Calculations with MACE-MPA-0 in MACE 0.3.16 gave the density and mean nearest-neighbour distance of 14 crystals that contain magnesium, which the table reports. Unlike the other columns, the mean atomic mass comes directly from the formula.

```
crystal       structure  density (g/cm³)  mean nearest-neighbour distance (Å)  mean atomic mass (u)
MgF2           fluorite              3.4                               2.1518                  20.8
MgSiP2             P3m1              2.2                               2.2915                  28.6
MgCuO2           P4/mmm              5.2                               2.1175                  30.0
MgZr2O5            Cmcm              4.2                               2.0544                  35.8
MgAl2PbO6        P4/mmm              5.9                               2.0292                  38.1
Mg2SnS4            Pnma              3.2                               2.4544                  42.2
MgZn3S4              Cm              3.5                               2.3683                  43.6
MgCu               P4mm              4.5                               2.6548                  43.9
MgBi2O6          Pmn2_1              7.1                               2.1181                  59.8
GdMg2Ni9           R-3m              7.6                               2.5043                  61.2
MgZn3Se3S            Pm              4.3                               2.4605                  61.2
Mg2ZnHgSe2S2       Amm2              4.4                               2.4827                  67.1
MgPd3              Cmmm              9.0                               2.7689                  85.9
Nd2MgCu2         P4/mbm              6.2                               2.8773                  88.0
```

Crystals with a larger mean nearest-neighbour distance tend to have a higher mean atomic mass. MgF2 and MgAl2PbO6 depart from this tendency. The mean nearest-neighbour distance of MgF2 is larger (2.1518 Å against 2.0292 Å), but its mean atomic mass is lower (20.8 u against 38.1 u).

Whether each of these crystals can be made is not settled by such calculations, and some of them exist only on paper.